## Table of computed mean nearest-neighbour distance, density and net spin moment per atom for crystals that contain silver

We compute the mean nearest-neighbour distance, density and net spin moment per atom of 8 crystals that contain silver with PBE, using VASP, and collect the results in the table below. Unlike the other columns, the mean atomic mass is not a calculated result. It follows from the formula alone.

| crystal | structure | mean nearest-neighbour distance (Å) | density (g/cm³) | net moment per atom (μB) | mean atomic mass (u) |
|---|---|---|---|---|---|
| Ca2AgOsO6 | Fm-3m | 2.13 | 5.68 | 0.142 | 47.42 |
| CoAgSnSb | Pmn2_1 | 2.65 | 8.57 | 0.152 | 101.82 |
| TiAl2Ag | Heusler | 2.78 | 5.29 | 0.177 | 52.43 |
| NiAg2Ru | P4/mmm | 2.71 | 10.34 | 0.450 | 93.88 |
| FeAgSO | R3m | 2.25 | 6.52 | 0.621 | 52.94 |
| Co5Ag6Ir | P3m1 | 2.62 | 10.64 | 0.739 | 94.51 |
| CoAg | P4/mmm | 2.68 | 9.54 | 0.902 | 83.40 |
| FeAgPt2 | P4/mmm | 2.77 | 14.95 | 0.994 | 138.47 |

A higher density mostly goes with a larger net spin moment per atom in this set. Ca2AgOsO6 and TiAl2Ag illustrate a departure: the density is 5.68 g/cm³ for Ca2AgOsO6 and 5.29 g/cm³ for TiAl2Ag, but the net spin moment per atom of Ca2AgOsO6 (0.142 μB) is smaller than that of TiAl2Ag (0.177 μB). FeAgPt2 has the largest net spin moment per atom in the table (0.994 μB), and Ca2AgOsO6 has the smallest net spin moment per atom (0.142 μB).